The following table gives density of states near the Fermi level, transverse speed of sound and mean nearest-neighbour distance for 16 crystals that contain indium. These are calculated values, obtained with the unnamed code at the PBEsol level.

| crystal | DOS within 0.2 eV of the Fermi level (states/eV per atom) | transverse speed of sound (km/s) | mean nearest-neighbour distance (Å) |
|---|---|---|---|
| In2Ni (P4/mmm) | 0.51 | 2.240 | 2.65 |
| MgIn3 (Cu3Au type) | 0.39 | 1.208 | 3.23 |
| InNiCu2 (P4/mmm) | 0.48 | 2.320 | 2.61 |
| InAs (rock salt) | 0.56 | 2.030 | 2.83 |
| InCuAg2 (Pmm2) | 0.31 | 1.635 | 2.80 |
| NaIn2 (P6_3/mmc) | 0.32 | 1.468 | 3.04 |
| GaIn3Sb2P2 (R3m) | 0.04 | 2.258 | 2.57 |
| ScIn3C3 (P-6m2) | 0.65 | 2.006 | 2.15 |
| ScInCu (P6_3/mmc) | 0.74 | 2.588 | 2.74 |
| InAu2Pd (I-4m2) | 0.39 | 1.358 | 2.89 |
| GaInSb2 (C222) | 0.38 | 1.521 | 2.88 |
| In5Ag2 (C2/m) | 0.39 | 0.771 | 3.06 |
| Sc3InO (Pm-3m) | 0.63 | 3.676 | 2.38 |
| Zr2InC (P6_3/mmc) | 0.28 | 3.526 | 2.50 |
| In3Pb (Cmmm) | 0.42 | 0.866 | 3.27 |
| In2AuPd2 (P3m1) | 0.39 | 1.556 | 2.67 |

The highest density of states near the Fermi level belongs to ScInCu (0.74 states/eV per atom) and the lowest to GaIn3Sb2P2 (0.04 states/eV per atom). The transverse speed of sound shows no clear dependence on the density of states near the Fermi level in these results. The 3 crystals that contain scandium have a mean density of states near the Fermi level of 0.67 states/eV per atom, against 0.37 states/eV per atom for the remainder.